We ran PBE calculations in ABINIT 10.8.3 for 12 crystals with the wurtzite structure. The table shows the resulting lattice parameter c, mean nearest-neighbour distance and minimum direct gap.

| crystal | c (Å) | mean nearest-neighbour distance (Å) | minimum direct gap (eV) |
|---|---|---|---|
| MgO | 5.1163 | 1.992 | 3.418 |
| BeS | 5.6659 | 2.109 | 5.077 |
| ZnS | 6.2991 | 2.355 | 2.079 |
| AlP | 6.3811 | 2.382 | 2.349 |
| GaP | 6.3975 | 2.382 | 1.287 |
| BeTe | 6.5876 | 2.450 | 2.743 |
| ZnSe | 6.6474 | 2.482 | 1.192 |
| GaAs | 6.6785 | 2.487 | 0.151 |
| CdS | 6.8284 | 2.566 | 1.093 |
| MgSe | 6.8632 | 2.595 | 2.550 |
| AlSb | 7.2222 | 2.692 | 0.942 |
| CdTe | 7.6687 | 2.867 | 0.613 |

- Across the table, the minimum direct gap ranges from 0.151 eV for GaAs to 5.077 eV for BeS.
- The lattice parameter c and the minimum direct gap mostly run against each other: a larger lattice parameter c usually means a smaller minimum direct gap.
- The trend fails for BeTe and ZnS. BeTe has the larger lattice parameter c of the two, 6.5876 Å against 6.2991 Å. Still, its minimum direct gap is larger, at 2.743 eV against 2.079 eV.
- With 6.5876 Å and 6.6785 Å, BeTe and GaAs are nearly equal in lattice parameter c. Their minimum direct gap is not: 2.743 eV versus 0.151 eV.